# Calculated minimum optical phonon frequency, bulk modulus and mean nearest-neighbour distance of elemental crystals

For 6 elemental crystals, the minimum optical phonon frequency, bulk modulus and mean nearest-neighbour distance were computed at the LDA level with GPAW. The results are collected in the table.

```
crystal,min. optical phonon at Γ (cm⁻¹),bulk modulus (GPa),mean nearest-neighbour distance (Å)
Se (P3_121),136.4,39.9,2.4465
Te (P3_221),81.5,41.5,2.8918
Te (P3_121),81.2,42.0,2.8927
Al (P6_3/mmc),81.8,83.6,2.8125
Ti (P6/mmm),136.4,129.7,2.6354
C (R-3m),879.8,171.4,1.4123
```

The highest minimum optical phonon frequency in the table is found for C (879.8 cm⁻¹), the lowest for Te (P3_121) (81.2 cm⁻¹). The mean nearest-neighbour distance is mostly smaller where the minimum optical phonon frequency is higher.